Calculations with PBE in CP2K 2026.2 supply the work function and mean nearest-neighbour distance of the 17 films with (010) faces gathered in the following table.

| crystal | crystal structure | film | work function (eV) | mean nearest-neighbour distance (Å) |
|---|---|---|---|---|
| HfTiSi2(010) | – | 8 Å, Hf at the surface | 3.65 | 2.628 |
| TiGe2(010) | Fddd | 8.5 Å | 4.51 | 2.617 |
| HfNi(010) | – | 15 Å, Hf at the surface | 3.94 | 2.616 |
| NiPtW(010) | Imm2 | 9.4 Å | 4.85 | 2.613 |
| WMo(010) | Imma | 4.4 Å | 4.65 | 2.581 |
| W2Si3Ge(010) | Amm2 | 9.2 Å | 4.43 | 2.537 |
| CuSe2(010) | Pnnm | 15.6 Å | 5.20 | 2.454 |
| ZrTiV2S4(010) | – | 12 Å, Zr at the surface | 3.04 | 2.373 |
| TiNbS4(010) | Cmmm | 8.4 Å | 5.22 | 2.367 |
| NiAs2(010) | Pnnm | 8.6 Å | 4.71 | 2.351 |
| NiPdSi2(010) | P2_1/m | 10.2 Å | 4.65 | 2.317 |
| CoWP(010) | Pnma | 7.5 Å | 4.83 | 2.293 |
| Ta2NbC3(010) | Immm | 9.0 Å | 3.54 | 2.130 |
| TaWN2(010) | Pmc2_1 | 5.8 Å | 4.45 | 2.113 |
| Hf3Sn3Se2O10(010) | – | 10 Å, Se at the surface | 4.50 | 2.109 |
| TaWO4(010) | Cmmm | 10.6 Å | 4.47 | 1.970 |
| NbWO4(010) | Cmmm | 7.0 Å | 5.19 | 1.958 |

Between ZrTiV2S4(010) and TiNbS4(010) lies the full spread in work function, from 3.04 eV to 5.22 eV. Here the work function and the mean nearest-neighbour distance appear to vary independently of each other. Despite almost equal work functions, 4.51 eV for TiGe2(010) and 4.47 eV for TaWO4(010), the two differ clearly in mean nearest-neighbour distance: 2.617 Å against 1.970 Å.